Below you will find 6 point defects in crystals that contain titanium. Their density of states near the Fermi level and outward shift of the neighbours were computed with r2SCAN in the unnamed code.

```
crystal,crystal structure,defect,DOS within 0.4 eV of the Fermi level (states/eV per atom),mean outward shift of neighbours (Å)
Ti3PtSi4,Pm,"Pt vacancy, cell of 31 atoms",0.55,-0.152
TiNbAl12W2,Pmmm,"W vacancy, cell of 31 atoms",0.25,-0.025
TiSi2,Cmcm,"Si vacancy (8-fold site), cell of 29 atoms",0.31,-0.016
Ba2TiRuO6,P4/mmm,"O vacancy (next to 2 Ru), cell of 39 atoms",0.24,0.005
Hf3TiN4,C2/m,"Hf vacancy (site 3 of 4), cell of 47 atoms",0.31,0.057
Hf2Ti2C3N,R-3m,"Ti vacancy, cell of 31 atoms",0.19,0.106
```

The outward shift of the neighbours ranges from -0.152 Å for the Pt vacancy in Ti3PtSi4 up to 0.106 Å for the Ti vacancy in Hf2Ti2C3N. On the whole, a higher density of states near the Fermi level goes with a smaller outward shift of the neighbours in this table. Expect some exceptions. The tendency does not hold for the Hf vacancy in Hf3TiN4 and the W vacancy in TiNbAl12W2. The density of states near the Fermi level of the Hf vacancy in Hf3TiN4 is 0.31 states/eV per atom and that of the W vacancy in TiNbAl12W2 is 0.25 states/eV per atom, but the outward shift of the neighbours of the Hf vacancy in Hf3TiN4 (0.057 Å) is larger than that of the W vacancy in TiNbAl12W2 (-0.025 Å).